# Screening results: band gap and electron affinity for films that contain phosphorus

For this screening we calculated the band gap and electron affinity of 8 films that contain phosphorus using LDA as implemented in GPAW 26.7.0, and the results are collected in the table. Before these calculations, all structures had been relaxed with PBE.

```
crystal	crystal structure	film	band gap (eV)	electron affinity (eV)
Al4GaAsP4(010)	Cm	3.9 Å	2.051	3.99
GaInP2(11-20)	R3m	6.1 Å	0.552	4.98
AlGaSbP(11-20)	R3m	6.2 Å	0.153	5.10
LiP5(100)	Pna2_1	5.2 Å	0.615	4.14
Ga4As3P(010)	Cm	8.0 Å	1.103	4.09
Mg2PBr(11-20)	R3m	16.9 Å	0.651	4.56
AlGa2As2P(010)	Imm2	6.0 Å	0.430	5.10
B3SbP2(11-20)	P3m1	8.5 Å	0.152	4.84
```

There is a general tendency for a larger electron affinity to come with a smaller band gap, with some exceptions. Not every crystal fits, though. AlGa2As2P(010) has an electron affinity of 5.10 eV against 4.84 eV for B3SbP2(11-20), but its band gap, at 0.430 eV, is larger than the 0.152 eV of B3SbP2(11-20).